# Computed values of mean nearest-neighbour distance and Poisson's ratio for crystals that contain scandium

The following table gives the calculated mean nearest-neighbour distance and Poisson's ratio of 14 crystals that contain scandium. The calculations were carried out with SevenNet-0 in SevenNet.

```json
[
  {"crystal": "ScAl3Ga2N6", "structure": "C2/m", "mean nearest-neighbour distance (Å)": 2.034, "Poisson's ratio": 0.2368},
  {"crystal": "LuScPCl", "structure": "R3m", "mean nearest-neighbour distance (Å)": 2.649, "Poisson's ratio": 0.2449},
  {"crystal": "Y6ScInN8", "structure": "C2/m", "mean nearest-neighbour distance (Å)": 2.398, "Poisson's ratio": 0.2760},
  {"crystal": "ScAl2InO6", "structure": "R3", "mean nearest-neighbour distance (Å)": 1.937, "Poisson's ratio": 0.2835},
  {"crystal": "ScZnGaO4", "structure": "Imma", "mean nearest-neighbour distance (Å)": 2.034, "Poisson's ratio": 0.3233},
  {"crystal": "LaScO3", "structure": "P2/m", "mean nearest-neighbour distance (Å)": 2.194, "Poisson's ratio": 0.3413},
  {"crystal": "Sc2InBiO6", "structure": "Cm", "mean nearest-neighbour distance (Å)": 2.115, "Poisson's ratio": 0.3419},
  {"crystal": "Y3ScZrHfO10", "structure": "Cm", "mean nearest-neighbour distance (Å)": 2.120, "Poisson's ratio": 0.3482},
  {"crystal": "ScN", "structure": "zinc blende", "mean nearest-neighbour distance (Å)": 2.121, "Poisson's ratio": 0.3501},
  {"crystal": "ScGaCu2O4", "structure": "Imm2", "mean nearest-neighbour distance (Å)": 1.904, "Poisson's ratio": 0.3610},
  {"crystal": "Sc2In4O9", "structure": "Cm", "mean nearest-neighbour distance (Å)": 2.148, "Poisson's ratio": 0.3788},
  {"crystal": "ScInCu2O4", "structure": "P2/m", "mean nearest-neighbour distance (Å)": 1.926, "Poisson's ratio": 0.3863},
  {"crystal": "Sc2Al3InCu3O12", "structure": "Cm", "mean nearest-neighbour distance (Å)": 1.947, "Poisson's ratio": 0.3957},
  {"crystal": "La2YScO6", "structure": "P-3m1", "mean nearest-neighbour distance (Å)": 2.302, "Poisson's ratio": 0.4167}
]
```

Among the crystals listed, La2YScO6 has the highest Poisson's ratio, at 0.4167, whereas the lowest Poisson's ratio, 0.2368, belongs to ScAl3Ga2N6. No clear relation between the mean nearest-neighbour distance and the Poisson's ratio can be discerned in this table. Although ScAl2InO6 and Sc2Al3InCu3O12 hardly differ in the mean nearest-neighbour distance, at 1.937 Å and 1.947 Å, a clear difference is seen in the Poisson's ratio, at 0.2835 and 0.3957. A mean Poisson's ratio of 0.3577 is obtained for the 10 crystals that contain oxygen, as compared with 0.2770 for the others.